Survey of lattice parameter a and density across crystals of space group P2_13 that contain selenium

Calculations with PBEsol in VASP provided the lattice parameter a and density of 13 crystals of space group P2_13 that contain selenium, which are presented in the following table. The mean atomic mass requires no calculation of the kind reported here, since it is fixed by the chemical formula.

```
crystal	a (Å)	density (g/cm³)	mean atomic mass (u)
IrSbSe	6.1860	11.026	131
IrAsSe	5.9436	10.949	115
PdTeSe	6.3586	8.086	104
PdSbSe	6.3126	8.110	102
RhSbSe	6.1644	8.610	101
PbSeO	6.1443	8.652	101
NbPdSe	6.0741	8.248	93
PdSeS	6.0059	6.667	72
SnSeO	5.9044	6.895	71
NiAsSe	5.7805	7.310	71
ZrSeS	6.3658	5.208	67
MoSeO	5.5660	7.354	64
Na3AsSe3	8.8069	3.703	54
```

- For the crystals listed, density and lattice parameter a appear to be unrelated, at least in any clear way.
- Na3AsSe3 shows the largest lattice parameter a in the set, 8.8069 Å, while the smallest lattice parameter a, 5.5660 Å, is found for MoSeO.
- The mean lattice parameter a is 6.8437 Å for the 3 entries that contain arsenic and 6.1082 Å for all other entries.